**Results for crystals of space group P-43m: elastic constant C11, lattice parameter a and transverse speed of sound**

Each of the 20 crystals of space group P-43m below is given with its elastic constant C11, lattice parameter a and transverse speed of sound. These were calculated with SevenNet-0 in SevenNet.

```
crystal	C11 (GPa)	a (Å)	transverse speed of sound (km/s)
BeCu3Te4	60.34	5.826	0.75
Hg4Se3S	50.87	6.206	1.04
ZnCd3Te4	44.12	6.518	1.39
Ge3Sn5	55.08	6.335	1.48
GaIn3Sb4	49.72	6.536	1.53
ZnCd3Se4	57.23	6.094	1.60
Ga4Sb3P	61.25	6.031	1.77
GaIn3As4	67.31	6.084	1.95
ZnCd3S4	69.34	5.820	1.98
Be4Te3O	83.79	5.192	2.04
Zn4Se3S	80.07	5.668	2.22
BeCu3S4	114.29	5.139	2.26
Zn3CdO4	141.27	4.760	2.34
Ga4As3P	94.03	5.681	2.44
Mg4Se3S	62.08	5.925	2.47
GaIn3P4	91.01	5.845	2.48
Ga4PN3	128.34	4.832	2.82
Si5Ge3	119.88	5.562	3.22
Al4AsP3	118.18	5.558	3.56
Ge3C5	358.67	4.343	4.69
```

Where the lattice parameter a is larger, the elastic constant C11 is mostly lower. GaIn3As4 and BeCu3Te4 go against this. The lattice parameter a of GaIn3As4 is larger, 6.084 Å against 5.826 Å. Yet its elastic constant C11 is higher, 67.31 GPa against 60.34 GPa. Ga4As3P and Be4Te3O likewise do not follow the tendency. With 5.681 Å, the lattice parameter a of Ga4As3P is larger than the 5.192 Å of Be4Te3O. Its elastic constant C11 of 94.03 GPa is nonetheless higher than 83.79 GPa.